## The maximum shift of a host atom and maximum gap near the Fermi level of point defects in crystals that contain germanium

For 9 point defects in crystals that contain germanium we list here the maximum shift of a host atom and maximum gap near the Fermi level, which were obtained from calculations with rVV10, carried out in the unnamed plane-wave code.

| crystal | crystal structure | defect | max. shift of a host atom (Å) | max. gap near the Fermi level (eV) |
|---|---|---|---|---|
| Ge8Te3Se3S2 | Pm | Te interstitial, cell of 33 atoms | 1.197 | 0.53 |
| Ge2BiSbTe5 | R3m | F interstitial, cell of 37 atoms | 1.122 | 0.28 |
| GeBi2Sb2S7 | P3m1 | H interstitial, cell of 37 atoms | 0.753 | 0.32 |
| Ge3SnSe2S2 | Pm | S interstitial, cell of 33 atoms | 0.744 | 0.90 |
| GeSb2Te2S2 | R3m | Sb vacancy (next to 6 Te), cell of 27 atoms | 0.377 | 0.49 |
| GeBiSbS4 | R3m | Ge-on-Bi antisite, cell of 28 atoms | 0.311 | 0.35 |
| Ge4Se3S | Pm | Ge-on-S antisite, cell of 32 atoms | 0.269 | 0.32 |
| ScGe2SbTe5 | P3m1 | Te vacancy (next to 3 Sb), cell of 35 atoms | 0.169 | 0.29 |
| GeSnO2 | P4/nmm | Li interstitial, cell of 33 atoms | 0.168 | 0.89 |

Of the crystals listed, the Te interstitial in Ge8Te3Se3S2 has the largest maximum shift of a host atom, 1.197 Å, and the Li interstitial in GeSnO2 the smallest, at 0.168 Å. The maximum gap near the Fermi level and the maximum shift of a host atom of these crystals do not appear to be related in any clear way.